### Computed minimum direct gaps for a set of crystals of three elements

The minimum direct gaps given here for 11 crystals of three elements were obtained by calculation, with r2SCAN+SOC as the method and VASP 6.6.1 as the code. The structures used here were relaxed beforehand with r2SCAN, a separate method from the one used for the properties. While the other values are calculated, the mean atomic mass is simply obtained from the chemical formula.

```
crystal            minimum direct gap (eV)  mean atomic mass (u)
BaCu2Se2 (I4/mmm)                     0.63                  84.5
Al2SbP (R3m)                          0.67                  51.7
TiFe2Si (Heusler)                     0.80                  46.9
Mg3Hg2Te5 (I-4m2)                     0.83                 111.2
K3AuGe4 (Pmmn)                        1.01                  75.6
AgGaS2 (P-4m2)                        1.10                  60.4
Ga2AsP (P-4m2)                        1.48                  61.3
TiSnF6 (Fm-3m)                        2.73                  35.1
MgZrN2 (P3m1)                         3.39                  35.9
AlGaO3 (R3c)                          4.83                  28.9
Sr2SiO4 (I4/mmm)                      5.11                  38.2
```

As a broad tendency, the crystals with a higher mean atomic mass are the ones with a smaller minimum direct gap, though not in every case. The comparison between K3AuGe4 and Al2SbP departs from this pattern, since K3AuGe4 has the higher mean atomic mass, 75.6 u against 51.7 u, while its minimum direct gap is larger, 1.01 eV against 0.67 eV. Looking at the minimum direct gap column, Sr2SiO4 stands at the top with 5.11 eV, whereas BaCu2Se2, at 0.63 eV, has the smallest minimum direct gap of the table.